Computed mean nearest-neighbour distance and Debye temperature across crystals that contain gallium

Calculations with optB88-vdW in SIESTA give the mean nearest-neighbour distance and Debye temperature shown here. The set holds 10 crystals that contain gallium.

| crystal | structure | mean nearest-neighbour distance (Å) | elastic Debye temperature (K) |
|---|---|---|---|
| GaInSb2 | P-4m2 | 2.7631 | 205 |
| GaInAs2 | P-4m2 | 2.5643 | 261 |
| GaInSbP | R3m | 2.5283 | 262 |
| YGaN2 | R-3m | 2.2854 | 376 |
| GaBiO3 | cubic perovskite | 2.1191 | 466 |
| GaF3 | R-3c | 1.9266 | 472 |
| GaBAsP | R3m | 2.1283 | 497 |
| LaGaO3 | cubic perovskite | 2.1231 | 564 |
| GaN | zinc blende | 1.9757 | 583 |
| GaBN2 | R3m | 1.6684 | 793 |

Debye temperature spans from 205 K for GaInSb2 to 793 K for GaBN2. So GaBN2 has the highest Debye temperature and GaInSb2 the lowest Debye temperature. Crystals with a higher Debye temperature mostly have a smaller mean nearest-neighbour distance. The trend is not strict. Take GaBAsP and GaBiO3. GaBAsP has the higher Debye temperature, 497 K against 466 K. But its mean nearest-neighbour distance is larger, 2.1283 Å against 2.1191 Å.